# Computed band gaps of crystals that contain magnesium

For 9 crystals that contain magnesium, the table gives the band gaps as calculated with revTPSS. The calculations were run in VASP. The crystal structures were relaxed beforehand with a different method, PBEsol. The mean atomic mass column does not come from the calculations but from the chemical formula.

| crystal | structure | mean atomic mass (u) | band gap (eV) |
|---|---|---|---|
| Mg2ZnCdO4 | P4/mmm | 36.3 | 0.2 |
| Mg3Zn3Te5Se | P31m | 82.2 | 1.3 |
| MgCdC12 | P6/mmm | 20.1 | 0.0 |
| MgZn3O4 | Pm | 35.6 | 1.2 |
| MgGeTe3 | Pm | 95.9 | 0.3 |
| MgCd3Cu2O6 | P3m1 | 48.7 | 0.0 |
| YMg2 | P6/mmm | 45.8 | 0.0 |
| MgCuF4 | Cmmm | 27.3 | 0.0 |
| MgSiN2 | Pna2_1 | 20.1 | 4.1 |

I don't see a clear connection between the band gap and the mean atomic mass in these results.